The change in volume per atom, maximum atomic spin moment, density of states near the Fermi level and substitution energy of 11 iron-doped crystals were calculated with PBE in the unnamed plane-wave code and are gathered in the table that follows.

\begin{tabular}{lrrrrrr}
\hline
crystal & crystal structure & defect & change in volume (\%) & max. spin moment of an atom (μB) & DOS within 0.4 eV of the Fermi level (states/eV per atom) & substitution energy (eV) \\
\hline
Ta2VB6 & R-3m & Fe-doped, cell of 36 atoms & 0.224 & 2.471 & 0.40 & 1.92 \\
Zn2NiPd & Pmmm & Fe-doped, cell of 32 atoms & -0.629 & 2.356 & 0.40 & 1.58 \\
Li3Al2Pd3 & Pmm2 & Fe-doped, cell of 32 atoms & -0.395 & 2.828 & 0.45 & 1.38 \\
VPt3 & Cu3Au type & Fe-doped, cell of 32 atoms & -0.142 & 3.332 & 1.09 & 0.84 \\
Ti3Al2Mo3C4 & P3m1 & Fe-doped, cell of 48 atoms & -0.545 & 1.426 & 0.44 & 0.79 \\
Al13Os4 & C2/m & Fe-doped, cell of 34 atoms & -0.460 & 2.359 & 0.34 & 0.70 \\
Al3Cu2PtIr2 & Cmm2 & Fe-doped, cell of 32 atoms & -0.377 & 2.734 & 0.42 & 0.68 \\
Mn2AlB2 & Cmmm & Fe-doped, cell of 25 atoms & 0.360 & 1.313 & 0.55 & 0.23 \\
W2B & I4/mcm & Fe-doped, −2\% biaxial strain in the (001) plane, cell of 24 atoms & -1.306 & 1.352 & 0.54 & 0.16 \\
TiTaAl4 & Amm2 & Fe-doped, cell of 36 atoms & -0.812 & 1.937 & 0.44 & 0.04 \\
CoPdO2 & R-3m & Fe-doped, cell of 28 atoms & 0.334 & 0.962 & 0.42 & -0.15 \\
\hline
\end{tabular}

The largest change in volume per atom in the set belongs to Fe-doped Mn2AlB2 (0.360 %), and the smallest belongs to Fe-doped W2B (−1.306 %). No consistent pattern links the density of states near the Fermi level to the change in volume per atom among these crystals. The defect energies are for neutral defects, where atoms are exchanged with the pure elements.